Table of minimum optical phonon frequency, formation energy and volume per atom for crystals that contain silver

The minimum optical phonon frequency, formation energy and volume per atom of 6 crystals that contain silver follow. They were calculated with MACE, using MACE-MPA-0.

| crystal | min. optical phonon at Γ (cm⁻¹) | formation energy (eV/atom) | volume per atom (Å³) |
|---|---|---|---|
| CoAgC2 (Amm2) | −156.12 | 0.98 | 10.7 |
| AgPd2Sn (F-43m) | 108.11 | −0.26 | 17.4 |
| TiIn2Ag (P3m1) | 27.77 | 0.10 | 21.1 |
| K5AgS3 (P-62m) | 14.86 | −0.82 | 33.1 |
| RbAgIBr (R3m) | 19.03 | −1.03 | 35.8 |
| In3Ni4Ag3 (P2/m) | 29.26 | 0.05 | 17.4 |

As a rule, the formation energy is lower where the volume per atom is larger. The rule is not strict. Not every pair fits. For TiIn2Ag the volume per atom is 21.1 Å³ and the formation energy is 0.10 eV/atom. For AgPd2Sn they are 17.4 Å³ and −0.26 eV/atom. The formation energy of TiIn2Ag is higher, although its volume per atom is larger. RbAgIBr has the largest volume per atom in the table, 35.8 Å³. CoAgC2 has the smallest volume per atom, 10.7 Å³. A frequency listed with a minus sign is imaginary. The structure with such a mode is not stable in this form.